## Point defects in crystals that contain yttrium compared by maximum gap near the Fermi level and distance to the site's neighbours

We take 13 point defects in crystals that contain yttrium and compare their maximum gap near the Fermi level and distance to the site's neighbours, calculated with PBEsol using Quantum ESPRESSO 7.5.

```json
[
  {"crystal": "LaYAl2O6", "crystal structure": "Imm2", "defect": "Sr-doped, cell of 40 atoms", "max. gap near the Fermi level (eV)": 4.3, "mean distance to neighbours (Å)": 2.693},
  {"crystal": "YClO", "crystal structure": "P4/nmm", "defect": "N-doped, cell of 24 atoms", "max. gap near the Fermi level (eV)": 3.8, "mean distance to neighbours (Å)": 2.266},
  {"crystal": "Y2TaNbO8", "crystal structure": "C2", "defect": "Ba-doped, cell of 24 atoms", "max. gap near the Fermi level (eV)": 3.6, "mean distance to neighbours (Å)": 2.588},
  {"crystal": "Y3ScO6", "crystal structure": "R3", "defect": "Bi-doped, cell of 30 atoms", "max. gap near the Fermi level (eV)": 3.4, "mean distance to neighbours (Å)": 2.372},
  {"crystal": "YTaO4", "crystal structure": "P2_1", "defect": "La-doped, cell of 24 atoms", "max. gap near the Fermi level (eV)": 2.9, "mean distance to neighbours (Å)": 2.417},
  {"crystal": "Y2Si2O7", "crystal structure": "C2/m", "defect": "Sb-doped, cell of 33 atoms", "max. gap near the Fermi level (eV)": 2.6, "mean distance to neighbours (Å)": 1.962},
  {"crystal": "YAl3N4", "crystal structure": "Cm", "defect": "12.5% C", "max. gap near the Fermi level (eV)": 1.8, "mean distance to neighbours (Å)": 2.016},
  {"crystal": "YCuO2", "crystal structure": "R-3m", "defect": "14.3% Cd", "max. gap near the Fermi level (eV)": 1.3, "mean distance to neighbours (Å)": 2.197},
  {"crystal": "La2Y2N3F3", "crystal structure": "Pm", "defect": "25% Sr", "max. gap near the Fermi level (eV)": 1.2, "mean distance to neighbours (Å)": 2.604},
  {"crystal": "YScAl2N4", "crystal structure": "C2", "defect": "Mg-doped, cell of 32 atoms", "max. gap near the Fermi level (eV)": 1.2, "mean distance to neighbours (Å)": 2.214},
  {"crystal": "Y2Sc2AlN5", "crystal structure": "R3m", "defect": "Ba-doped, cell of 30 atoms", "max. gap near the Fermi level (eV)": 0.6, "mean distance to neighbours (Å)": 2.951},
  {"crystal": "Y2Sc5InN8", "crystal structure": "Cmmm", "defect": "25% Zr", "max. gap near the Fermi level (eV)": 0.4, "mean distance to neighbours (Å)": 2.214},
  {"crystal": "YSc4N5", "crystal structure": "I4/m", "defect": "20% O", "max. gap near the Fermi level (eV)": 0.3, "mean distance to neighbours (Å)": 2.313}
]
```

The largest maximum gap near the Fermi level belongs to Sr-doped LaYAl2O6, at 4.3 eV, and the smallest maximum gap near the Fermi level to YSc4N5 with 20% O, at 0.3 eV. Plot distance to the site's neighbours against maximum gap near the Fermi level for this set and you get a scatter without an obvious trend. For the 7 crystals that contain oxygen, the mean maximum gap near the Fermi level comes to 3.1 eV. The others average 0.9 eV.